# Table of volume per atom, elastic constant C44, shear modulus and transverse speed of sound for crystals of three elements

Below are the volume per atom, elastic constant C44, shear modulus and transverse speed of sound of 7 crystals of three elements. They were calculated, not measured. The method was PET-OMat-S, and the program was UPET.

```
crystal     structure  volume per atom (Å³)  C44 (GPa)  shear modulus (GPa)  transverse speed of sound (km/s)
Cr4AlGa        P4/nmm                12.671      93.04                90.76                              3.69
LiCo2O4        spinel                 9.273      69.11                56.27                              3.41
Co3Ni2Si10     I4/mmm                12.902      67.31                53.83                              3.30
AlBP2             R3m                16.171      63.78                68.96                              5.19
SnPbSe2        P4/mmm                28.982      12.33                22.56                              1.80
CuPdP           P-62m                13.719       6.44                14.82                              1.35
Ca2PH            P3m1                24.686       3.73                 8.52                              2.13
```

The largest volume per atom in the table belongs to SnPbSe2, with 28.982 Å³. The smallest belongs to LiCo2O4, with 9.273 Å³. Crystals with a higher elastic constant C44 mostly have a smaller volume per atom. Compare Cr4AlGa with LiCo2O4. Cr4AlGa has the higher elastic constant C44 of the two, 93.04 GPa against 69.11 GPa. Its volume per atom is still larger, 12.671 Å³ against 9.273 Å³. This pair is an exception.